### Germanium vacancies: density of states near the Fermi level and defect formation energy

The table holds 17 germanium vacancies. It lists their density of states near the Fermi level and defect formation energy. VASP 6.6.1 was used to compute these with PBE.

| crystal | crystal structure | defect | DOS within 0.4 eV of the Fermi level (states/eV per atom) | defect formation energy (eV) |
|---|---|---|---|---|
| Si3Ge3SnC | R3m | Ge vacancy (site 3 of 3), cell of 31 atoms | 0.100 | 2.76 |
| Si4Ge3Sn | P3m1 | Ge vacancy (site 2 of 3), cell of 31 atoms | 0.148 | 2.30 |
| SiGe7 | Cm | Ge vacancy (site 6 of 7), cell of 31 atoms | 0.154 | 2.17 |
| NaAlGe | P4/nmm | Ge vacancy, cell of 23 atoms | 0.213 | 1.42 |
| Ge2Sn | P3m1 | Ge vacancy (site 7 of 8), cell of 35 atoms | 0.237 | 2.21 |
| Ge7Sn | P-43m | Ge vacancy (next to 4 Ge), cell of 31 atoms | 0.238 | 2.15 |
| Si3Ge5Sn2 | R3m | Ge vacancy (site 5 of 5), cell of 29 atoms | 0.243 | 1.22 |
| Ge | R-3 | Ge vacancy (site 1 of 2), +1% biaxial strain in the (0001) plane, cell of 31 atoms | 0.261 | 1.28 |
| Ge5Sn3 | Amm2 | Ge vacancy (site 3 of 4), cell of 31 atoms | 0.277 | 1.54 |
| NiPtSiGe | Pm | Ge vacancy (8-fold site), cell of 31 atoms | 0.319 | 1.18 |
| Pt4Si3Ge3 | P-6m2 | Ge vacancy (6-fold site), cell of 29 atoms | 0.351 | 1.14 |
| WSiGe | Fmm2 | Ge vacancy (next to 2 Ge, 3 Si and 5 W), cell of 26 atoms | 0.354 | 1.49 |
| LaAlGe | I4_1md | Ge vacancy, cell of 29 atoms | 0.413 | 2.05 |
| FeCu2GeS4 | I-42m | Ge vacancy, cell of 31 atoms | 0.481 | 1.81 |
| Hf2Ge | I4/mcm | Ge vacancy, −2% biaxial strain in the (001) plane, cell of 23 atoms | 0.561 | 2.91 |
| Ti4Si3Ge | Fmmm | Ge vacancy, cell of 31 atoms | 0.727 | 1.79 |
| FeGe | P6/mmm | Ge vacancy (site 1 of 2), cell of 35 atoms | 0.779 | 2.16 |

The Ge vacancy in FeGe has the highest density of states near the Fermi level in the table, at 0.779 states/eV per atom. The Ge vacancy in Si3Ge3SnC has the lowest, at 0.100 states/eV per atom. No clear link between the density of states near the Fermi level and the defect formation energy appears in this table. Split the table by whether the crystals contain tin. The 6 that do have a mean density of states near the Fermi level of 0.207 states/eV per atom. The rest have 0.419 states/eV per atom. Each defect is neutral. Its energy assumes that atoms come from or go to the pure elements.